In this exercise we look at 9 crystals of space group Pmm2 that contain nickel. For each one, the longitudinal speed of sound and transverse speed of sound were calculated with PET-OMat-S, using UPET 0.3.1.

```
crystal      longitudinal speed of sound (km/s)  transverse speed of sound (km/s)
NiAg3                                     3.800                               1.7
Ni2Cu3AgSn2                               4.126                               1.8
Fe2NiPd                                   5.008                               2.5
AlCoNiPt                                  5.001                               2.6
Ni6MoSn                                   5.475                               2.7
MnFe2Ni4Pt                                4.981                               2.7
MnFeNi5Pt                                 5.299                               3.0
FeCo2Ni                                   5.691                               3.0
FeCoNi2B4                                 7.771                               4.2
```

If we sort by longitudinal speed of sound, FeCoNi2B4 comes out on top with 7.771 km/s and NiAg3 ends up last with 3.800 km/s. In most rows, the longitudinal speed of sound is higher when the transverse speed of sound is higher. This is a tendency rather than a strict rule. A departure from this is found for MnFe2Ni4Pt and Fe2NiPd. Although the transverse speed of sound of MnFe2Ni4Pt is higher (2.7 km/s versus 2.5 km/s), its longitudinal speed of sound is lower (4.981 km/s versus 5.008 km/s).